# Table of calculated formation energy, mean nearest-neighbour distance and density for crystals of four elements

Calculations with PBE+D3(BJ) in GPAW were carried out for 11 crystals of four elements. The table gives the resulting formation energy, mean nearest-neighbour distance and density. The mean atomic mass is obtained from the composition and does not depend on the calculations.

| crystal | mean atomic mass (u) | formation energy (eV/atom) | mean nearest-neighbour distance (Å) | density (g/cm³) |
|---|---|---|---|---|
| W3MoSe7S (P3m1) | 103 | −0.6386 | 2.511 | 8.756 |
| HfW2MoS8 (P3m1) | 75 | −1.0461 | 2.440 | 6.813 |
| ZrWTeS3 (P3m1) | 83 | −0.9315 | 2.543 | 6.777 |
| InSb3Te5Se (Pm) | 120 | −0.1826 | 2.954 | 6.621 |
| Zr2HfTeSe5 (Cm) | 98 | −1.2605 | 2.687 | 6.512 |
| ZrHf3Se4S4 (P3m1) | 89 | −1.5186 | 2.584 | 6.451 |
| SbAsTe2Se (P2_1/m) | 106 | −0.1207 | 2.837 | 6.408 |
| GaIn2Sb2P (P3m1) | 96 | −0.0884 | 2.611 | 5.381 |
| ZnCdSeS (P3m1) | 72 | −0.6683 | 2.411 | 5.045 |
| ZnAl2SiO6 (P-3m1) | 24 | −2.3209 | 1.817 | 3.899 |
| V2AsPS6 (Cm) | 40 | −0.5748 | 2.233 | 3.435 |

The largest mean nearest-neighbour distance in the table belongs to InSb3Te5Se (2.954 Å), the smallest to ZnAl2SiO6 (1.817 Å). A higher mean atomic mass mostly goes together with a larger mean nearest-neighbour distance in this table. Not every pair follows the trend, however. W3MoSe7S has a higher mean atomic mass than ZrHf3Se4S4, with 103 u compared with 89 u, but its mean nearest-neighbour distance of 2.511 Å is smaller than the 2.584 Å of ZrHf3Se4S4.